The table lists the density of states near the Fermi level, mean nearest-neighbour distance and Fermi velocity of 11 crystals of space group I4/mmm, as calculated with PBE in the unnamed plane-wave code.

```
crystal  DOS within 0.2 eV of the Fermi level (states/eV per atom)  mean nearest-neighbour distance (Å)  mean Fermi velocity (×10⁵ m/s)
TiAl2Rh                                                        0.8                                2.684                           2.251
FeNi3                                                          1.0                                2.505                           2.378
VNi3                                                           0.7                                2.496                           2.620
Pd2Pt                                                          2.1                                2.791                           2.835
Fe2CoPd                                                        0.9                                2.602                           3.214
Co2Cu                                                          0.9                                2.451                           3.423
MnSi2                                                          0.3                                2.427                           4.181
ZrSi2                                                          0.8                                2.668                           4.572
ScAu2                                                          0.4                                2.885                           5.643
NbGe2                                                          0.3                                2.784                           6.908
Pd2Si                                                          0.4                                2.483                           7.101
```

Among these crystals, the mean nearest-neighbour distance of ScAu2 is the largest, at 2.885 Å. That of MnSi2 is the smallest, at 2.427 Å. Within this table, the mean nearest-neighbour distance and the density of states near the Fermi level appear to be unrelated. For Pd2Pt and NbGe2, the mean nearest-neighbour distance is nearly equal (2.791 Å and 2.784 Å), while the density of states near the Fermi level differs markedly (2.1 states/eV per atom and 0.3 states/eV per atom).